# Computed outward shift of the neighbours, maximum shift of a host atom and defect formation energy for a set of selenium vacancies in crystals that contain sulfur

The following table contains the calculated outward shift of the neighbours, maximum shift of a host atom and defect formation energy for 10 selenium vacancies in crystals that contain sulfur. All values were obtained with PBE+D3(BJ) in VASP.

```
crystal     crystal structure                                      defect  mean outward shift of neighbours (Å)  max. shift of a host atom (Å)  defect formation energy (eV)
Zr2SeS3                  P3m1                Se vacancy, cell of 23 atoms                                   0.1                           0.06                         3.337
HfSnSe3S                 P3m1  Se vacancy (site 3 of 3), cell of 23 atoms                                   0.1                           0.06                         3.738
WMo3Se2S6                P3m1  Se vacancy (next to 3 W), cell of 35 atoms                                  -0.1                           0.07                         2.682
Pt2Se3S                  P3m1  Se vacancy (site 1 of 3), cell of 23 atoms                                   0.0                           0.07                         2.086
WSeS                    P-3m1                Se vacancy, cell of 23 atoms                                  -0.1                           0.08                         2.944
MoSeS                      Cm  Se vacancy (site 2 of 3), cell of 26 atoms                                   0.0                           0.09                         2.837
NbSeS                   P-6m2                Se vacancy, cell of 23 atoms                                   0.2                           0.32                         2.415
Nb2SeS3                  P3m1                Se vacancy, cell of 23 atoms                                   0.1                           0.38                         2.168
Sn4Se3S5                   Pm  Se vacancy (site 2 of 3), cell of 23 atoms                                   0.0                           0.64                         1.272
TiSn2Se3S3               P3m1  Se vacancy (site 3 of 3), cell of 35 atoms                                   0.0                           0.70                         1.311
```

- The maximum shift of a host atom tended to be smaller where the defect formation energy was higher, with some exceptions.
- An exception was the Se vacancy in MoSeS, whose defect formation energy of 2.837 eV exceeded the 2.086 eV of the Se vacancy in Pt2Se3S, while its maximum shift of a host atom of 0.09 Å was larger than the 0.07 Å of the Se vacancy in Pt2Se3S.
- For the 3 crystals that contain tin, the maximum shift of a host atom averaged 0.47 Å. The other crystals averaged 0.15 Å.

The defects carried no charge, and the pure elements served as the reference for exchanged atoms in their energies.